### Calculated values of volume per atom and linear thermal expansion coefficient at 300 K for crystals of the Cu3Au type that contain silver

For 7 crystals of the Cu3Au type that contain silver, the volume per atom and linear thermal expansion coefficient at 300 K were calculated with PBEsol using VASP. The results are tabulated below.

```
crystal  volume per atom (Å³)  linear thermal expansion at 300 K (×10⁻⁶/K)
CaAg3                  19.777                                        30.77
Ag3Sn                  18.160                                        20.65
LiAg3                  15.921                                        18.78
Ag3Au                  16.667                                        15.69
Ag3Pd                  16.033                                        14.40
Ag3Pt                  16.084                                        13.29
AgIr3                  14.620                                         9.38
```

Across the table, the volume per atom ranged from 14.620 Å³ for AgIr3 to 19.777 Å³ for CaAg3. Crystals with a larger volume per atom mostly had a larger linear thermal expansion coefficient at 300 K as well. Ag3Pt (volume per atom 16.084 Å³, linear thermal expansion coefficient at 300 K 13.29 ×10⁻⁶/K) and LiAg3 (volume per atom 15.921 Å³, linear thermal expansion coefficient at 300 K 18.78 ×10⁻⁶/K) did not fit: the crystal with the larger volume per atom had the smaller linear thermal expansion coefficient at 300 K.